I calculated the static permittivity, band gap and electronic permittivity of 10 crystals of two elements with r2SCAN+D3(BJ)-ATM in the unnamed code and list the results in the table below.

| crystal | static relative permittivity | band gap (eV) | electronic relative permittivity |
|---|---|---|---|
| HfS2 (CdI2 type) | 25 | 1.387 | 7.39 |
| V2O5 (Pmmn) | 17 | 2.127 | 5.13 |
| LiH (rock salt) | 13 | 3.609 | 3.94 |
| MoS2 (P6_3/mmc) | 12 | 1.057 | 11.64 |
| LiCl (rock salt) | 11 | 7.433 | 2.86 |
| WS2 (P6_3/mmc) | 11 | 1.173 | 10.59 |
| CaC2 (C2/m) | 9 | 2.585 | 3.69 |
| CdCl2 (R-3m) | 6 | 4.172 | 3.24 |
| MgS (wurtzite) | 6 | 4.211 | 3.76 |
| SiO2 (P3_221) | 5 | 6.664 | 2.41 |

Across the table, the band gap and the electronic permittivity broadly move in opposite directions. An exception is found for LiH and CaC2: the band gap of LiH is larger (3.609 eV against 2.585 eV), yet its electronic permittivity is higher (3.94 against 3.69). In terms of band gap, LiCl (7.433 eV) and MoS2 (1.057 eV) mark the two ends of the set. I find a mean band gap of 1.957 eV for the 4 crystals that contain sulfur, and of 4.432 eV for all others.